## Crystals that contain silicon: Debye temperature and elastic constant C33

Listed below are 9 crystals that contain silicon with their Debye temperature and elastic constant C33, all calculated in UPET 0.3.1 with PET-OMat-S.

| crystal | elastic Debye temperature (K) | C33 (GPa) |
|---|---|---|
| HfSiS (P4/nmm) | 442.53 | 208 |
| TaSiSn (P3_212) | 340.36 | 290 |
| CdSiTeC (R3m) | 212.22 | 80 |
| PtIrSi (half-Heusler) | 319.16 | 455 |
| SiSn4 (R-3m) | 219.78 | 80 |
| NiRuSi4 (R-3m) | 342.20 | 226 |
| SiSe2 (I-42d) | 201.38 | 31 |
| Ni2Ir3Si10 (I4/mmm) | 312.22 | 215 |
| WSi2 (I4/mmm) | 558.32 | 481 |

The elastic constant C33 ranges from 31 GPa for SiSe2 to 481 GPa for WSi2. The Debye temperature and the elastic constant C33 mostly rise together across the table. HfSiS runs against this: its Debye temperature is higher than that of PtIrSi (442.53 K against 319.16 K), yet its elastic constant C33 is lower (208 GPa against 455 GPa).